**Band gaps of crystals of space group Immm**

Band gaps of 7 crystals of space group Immm, from PBE calculations in VASP. Prior structure relaxation: PBEsol. The mean atomic mass is not calculated but taken from the formula.

```
crystal   mean atomic mass (u)  band gap (eV)
Sc3Al2N5                 25.89          0.583
SiGeO4                   27.45          2.888
Sc3Ga2N5                 34.43          1.020
Sc3In2N5                 43.45          1.140
HfV2C3                   52.73          0.000
Hf3C2N                   95.58          0.000
Au4Pt                   196.59          0.000
```

Mostly, a crystal with a larger band gap has a lower mean atomic mass. Sc3In2N5 and Sc3Al2N5 go against this. Sc3In2N5 has the larger band gap (1.140 eV against 0.583 eV) but a higher mean atomic mass (43.45 u against 25.89 u). Going down the group in Sc3Al2N5 0.583 eV, Sc3Ga2N5 1.020 eV, Sc3In2N5 1.140 eV, band gap rises at every step.